Logged here are 7 point defects in crystals that contain nitrogen with their change in volume per atom, substitution energy and density of states near the Fermi level, computed at the PBEsol level using Quantum ESPRESSO 7.5.

| crystal | crystal structure | defect | change in volume (%) | substitution energy (eV) | DOS within 0.4 eV of the Fermi level (states/eV per atom) |
|---|---|---|---|---|---|
| YSc2N3 | P-3m1 | Ge-doped, cell of 24 atoms | 5.4 | 6.343 | 0.182 |
| Hf2CN | P2/m | H-doped, cell of 24 atoms | 0.0 | 2.914 | 0.225 |
| Hf4CN3 | R-3m | P-doped, cell of 32 atoms | 3.2 | 3.366 | 0.244 |
| HfTa2NbN4 | P-6m2 | W-doped, cell of 32 atoms | −0.8 | 3.062 | 0.244 |
| TiN | rock salt | Cl-doped, cell of 32 atoms | 4.0 | 4.010 | 0.397 |
| HfWN2 | P-6m2 | Cl-doped, cell of 36 atoms | 3.0 | 4.864 | 0.405 |
| Ti3CrN4 | P4/mmm | Cl-doped, cell of 32 atoms | 4.2 | 3.893 | 0.409 |

The change in volume per atom is largest for Ge-doped YSc2N3 (5.4 %) and smallest for W-doped HfTa2NbN4 (−0.8 %). There is a general tendency in the table for a larger change in volume per atom to go with a higher substitution energy, although it does not hold for every pair. Cl-doped Ti3CrN4 goes against this: its change in volume per atom is larger than that of Cl-doped HfWN2 (4.2 % against 3.0 %), yet its substitution energy is lower (3.893 eV against 4.864 eV). Averaged over the 4 crystals that contain hafnium, the change in volume per atom is 1.4 %. For the remainder the average is 4.5 %.